### Shortest interatomic distance and c/a ratio for a set of crystals of two elements

Values: shortest interatomic distance and c/a ratio of 14 crystals of two elements, obtained from PBE calculations run in the unnamed plane-wave code. Unlike the other columns, the mean atomic mass is fixed by the formula.

```
crystal  structure  mean atomic mass (u)  shortest distance (Å)    c/a
AgI       wurtzite                   117                   2.87  1.635
Ti3Al     P6_3/mmc                    43                   2.82  0.809
TiAl        P4/mmm                    37                   2.82  1.441
CuAu        P4/mmm                   130                   2.73  1.254
MoSi2       I4/mmm                    51                   2.60  2.447
CdS       wurtzite                    72                   2.56  1.628
Co2Si       P4/nmm                    49                   2.25  1.665
BeS         P6_422                    21                   2.16  2.263
SiS2         I-42d                    31                   2.15  1.543
RuO2        rutile                    44                   1.96  0.690
VO2         rutile                    28                   1.92  0.619
Al2O3     corundum                    20                   1.87  2.729
SiO2      P4_12_12                    20                   1.62  1.396
SiO2        P3_121                    20                   1.62  1.097
```

The mean atomic mass mostly rises with the shortest interatomic distance: a larger shortest interatomic distance tends to come with a higher mean atomic mass. Compare Ti3Al and CdS: the shortest interatomic distance is 2.82 Å against 2.56 Å, so larger for Ti3Al, but the mean atomic mass of Ti3Al, 43 u, is lower than the 72 u of CdS. For the 5 crystals that contain oxygen, the shortest interatomic distance averages 1.80 Å. For the others it averages 2.55 Å.